## Overview of electron affinity, minimum direct gap and ionisation energy in films with (11-20) faces

Below are the electron affinity, minimum direct gap and ionisation energy of 11 films with (11-20) faces. Every value was computed with PBE using VASP 6.6.1.

| crystal | crystal structure | film | electron affinity (eV) | minimum direct gap (eV) | ionisation energy (eV) |
|---|---|---|---|---|---|
| TiSiC2(11-20) | P6_3mc | 8.0 Å | 3.4 | 0.9 | 4.3 |
| NaYS2(11-20) | R-3m | 6.0 Å | 2.9 | 1.7 | 4.6 |
| Si(11-20) | R-3 | 11.8 Å, H-capped | 3.9 | 0.8 | 4.6 |
| Pb3Se2S(11-20) | P-3m1 | 4.3 Å | 3.2 | 1.8 | 4.8 |
| InCuSe2(11-20) | R3m | 6.2 Å | 4.6 | 0.4 | 4.9 |
| In2SbP(11-20) | P3m1 | 6.7 Å | 4.3 | 1.1 | 5.0 |
| Al4SbAs3(11-20) | R3m | 10.4 Å | 4.4 | 0.9 | 5.0 |
| In5As2P3(11-20) | R3m | 4.3 Å | 3.6 | 1.7 | 5.3 |
| Zn2Hg2TeSe2S(11-20) | R3m | 10.7 Å | 4.6 | 0.8 | 5.4 |
| Al4InAs2P3(11-20) | R3m | 6.0 Å | 4.9 | 0.5 | 5.4 |
| MgZnSeS(11-20) | P3m1 | 4.1 Å | 3.2 | 3.1 | 6.3 |

The electron affinity is largest for Al4InAs2P3(11-20) and smallest for NaYS2(11-20), at 4.9 eV and 2.9 eV respectively. There is a general tendency here: where the minimum direct gap is larger, the electron affinity is usually smaller. Comparing Al4SbAs3(11-20) and Si(11-20) shows an exception. The minimum direct gap is larger for Al4SbAs3(11-20) (0.9 eV) than for Si(11-20) (0.8 eV). The electron affinity, however, is larger for Al4SbAs3(11-20) (4.4 eV) than for Si(11-20) (3.9 eV). Averaged over the 4 entries that contain indium, the electron affinity comes to 4.3 eV, against 3.7 eV for the remaining crystals.